## A computational survey of surface energy, density of states near the Fermi level and mean nearest-neighbour distance in films that contain zirconium

This table lists 7 films that contain zirconium together with their surface energy, density of states near the Fermi level and mean nearest-neighbour distance, each computed with PBEsol as implemented in VASP 6.6.1.

```
crystal       crystal structure    film  surface energy (J/m²)  DOS within 0.2 eV of the Fermi level (states/eV per atom)  mean nearest-neighbour distance (Å)
ZrSi2(001)                 Fddd  11.2 Å                    1.9                                                      0.465                                 2.57
Zr2Ta3(0001)               R-3m   9.8 Å                    2.0                                                      1.462                                 2.72
ZrTiSi4(110)               F222   6.4 Å                    2.2                                                      0.555                                 2.50
ZrTiN2(010)                Pmmn   8.8 Å                    1.5                                                      0.422                                 2.11
ZrSi(100)                  Pnma   3.5 Å                    2.5                                                      0.912                                 2.55
ZrHfCN(110)              P4/mmm   4.6 Å                    1.9                                                      0.343                                 2.20
ZrN(110)              rock salt   9.6 Å                    2.8                                                      0.347                                 2.20
```

The surface energy is highest for ZrN(110), at 2.8 J/m², and lowest for ZrTiN2(010), at 1.5 J/m². The data provide no clear evidence of a correlation between the surface energy and the density of states near the Fermi level.